Here we list 9 crystals with the Heusler structure that contain antimony together with their Fermi velocity and volume per atom. The values are results of PBEsol calculations that we run in VASP. The formula gives the mean atomic mass, so no calculation enters it.

```
crystal  mean Fermi velocity (×10⁵ m/s)  volume per atom (Å³)  mean atomic mass (u)
MnNi2Sb                             4.6                  13.3                  73.5
LuPd2Sb                             5.6                  18.4                 127.4
MnPt2Sb                             5.6                  16.5                 141.7
CuSnSb2                             9.3                  22.7                 106.4
Ca2HgSb                             5.7                  26.9                 100.6
MnPd2Sb                             5.3                  16.1                  97.4
Li2CuSb                             6.5                  15.3                  49.8
ScNi2Sb                             3.7                  14.7                  71.0
Ni2AuSb                             5.4                  14.5                 109.0
```

At the top of the range for volume per atom stands Ca2HgSb with 26.9 Å³. At the bottom stands MnNi2Sb with 13.3 Å³. Crystals with a higher Fermi velocity mostly have a larger volume per atom as well. Compare Li2CuSb with LuPd2Sb: Li2CuSb has the higher Fermi velocity, 6.5 ×10⁵ m/s against 5.6 ×10⁵ m/s, while its volume per atom of 15.3 Å³ is smaller than the 18.4 Å³ of LuPd2Sb. For the 3 crystals that contain nickel, the mean volume per atom is 14.2 Å³. For all others it is 19.3 Å³.